### Worked example: maximum gap near the Fermi level and distance to the site's neighbours of point defects in crystals that contain antimony

For this exercise we calculated the maximum gap near the Fermi level and distance to the site's neighbours of 6 point defects in crystals that contain antimony with LDA, using Quantum ESPRESSO, and collected the results in the table.

\begin{tabular}{lrrrr}
\hline
crystal & crystal structure & defect & max. gap near the Fermi level (eV) & mean distance to neighbours (Å) \\
\hline
SbPO5 & C2/c & N-doped, cell of 28 atoms & 1.8 & 1.623 \\
RhSbS & P2\_13 & 12.5\% Cl & 0.6 & 2.525 \\
Al2SbAs & R3m & Zn-doped, cell of 28 atoms & 0.6 & 2.498 \\
Sb2Te2Se & – & As-doped, sheet, cell of 20 atoms & 0.5 & 2.927 \\
Sb2Te3 & – & 25\% Si, sheet & 0.4 & 2.822 \\
Sb2TeSe2 & R3m & 25\% I, −1\% biaxial strain in the (0001) plane & 0.2 & 3.100 \\
\hline
\end{tabular}

Crystals with a larger maximum gap near the Fermi level mostly have a smaller distance to the site's neighbours, although this is a tendency rather than a strict rule. Compare As-doped Sb2Te2Se with Sb2Te3 with 25% Si. Although As-doped Sb2Te2Se has the larger maximum gap near the Fermi level of the two (0.5 eV against 0.4 eV), its distance to the site's neighbours of 2.927 Å is larger than the 2.822 Å of Sb2Te3 with 25% Si. The distance to the site's neighbours is largest for Sb2TeSe2 with 25% I, at 3.100 Å, and smallest for N-doped SbPO5, at 1.623 Å.